### Substitution energy and density of states near the Fermi level of cadmium-doped crystals

I ran PBE calculations in VASP for 8 cadmium-doped crystals. The table gives their substitution energy and density of states near the Fermi level.

| crystal | crystal structure | defect | substitution energy (eV) | DOS within 0.4 eV of the Fermi level (states/eV per atom) |
|---|---|---|---|---|
| Mg6AlSn | P-6m2 | Cd-doped, cell of 24 atoms | 0.0 | 0.43 |
| LuInAu2 | Heusler | Cd-doped, cell of 32 atoms | 0.0 | 0.39 |
| MgAl2 | Cmcm | Cd-doped, cell of 36 atoms | 0.1 | 0.42 |
| In3Ni2 | P-3m1 | Cd-doped, cell of 30 atoms | 0.3 | 0.38 |
| La3Ga2In3Tl | P3 | Cd-doped, cell of 27 atoms | 0.5 | 0.66 |
| ZnAl4Pd | I422 | Cd-doped, cell of 24 atoms | 1.0 | 0.35 |
| Ru3Re | P6_3/mmc | Cd-doped, cell of 24 atoms | 2.3 | 0.89 |
| ScBAs2 | Cm | Cd-doped, cell of 36 atoms | 2.8 | 0.29 |

Knowing the density of states near the Fermi level of a crystal here tells you little about its substitution energy. The density of states near the Fermi level of Cd-doped Ru3Re is the highest here, 0.89 states/eV per atom. The density of states near the Fermi level of Cd-doped ScBAs2 is the lowest, 0.29 states/eV per atom. These are neutral defects. The energies are given for atoms exchanged with the pure elements.